### Survey of crystals that contain indium: effective hole mass and formation energy

This table gives calculated effective hole mass and formation energy for 10 crystals that contain indium. The method is r2SCAN, and the program is VASP. Mean atomic masses are given by the formula of each crystal and are not results of the calculations.

| crystal | structure | hole mass (mₑ) | mean atomic mass (u) | formation energy (eV/atom) |
|---|---|---|---|---|
| Al3InO4 | Amm2 | 0.979 | 32 | -2.35 |
| Al3In2B3N8 | Pm | 0.623 | 28 | -0.81 |
| AlGaIn2As4 | Cm | 0.115 | 78 | -0.46 |
| LuInSi2O7 | C2 | 3.011 | 42 | -3.03 |
| Al2In2BP5 | Cm | 0.288 | 45 | -0.38 |
| AlGa5In2As8 | Cm | 0.121 | 75 | -0.44 |
| Sc2AlIn3N6 | Amm2 | 1.552 | 45 | -0.83 |
| In2TeO | Ima2 | 0.305 | 93 | -0.67 |
| In2NiF4 | I4/mmm | 1.239 | 52 | -1.95 |
| Sc6AlInN8 | P2 | 0.506 | 33 | -1.77 |

The effective hole mass ranges from 0.115 mₑ for AlGaIn2As4 to 3.011 mₑ for LuInSi2O7. The formation energy and the effective hole mass tend to move in opposite directions: a higher formation energy usually comes with a smaller effective hole mass. The tendency does not hold for Al2In2BP5 and AlGaIn2As4. The formation energy of Al2In2BP5 is higher (-0.38 eV/atom against -0.46 eV/atom), but its effective hole mass is larger (0.288 mₑ against 0.115 mₑ). For the effective hole mass, the mean is 0.598 mₑ over the 7 crystals that contain aluminium and 1.518 mₑ over all others.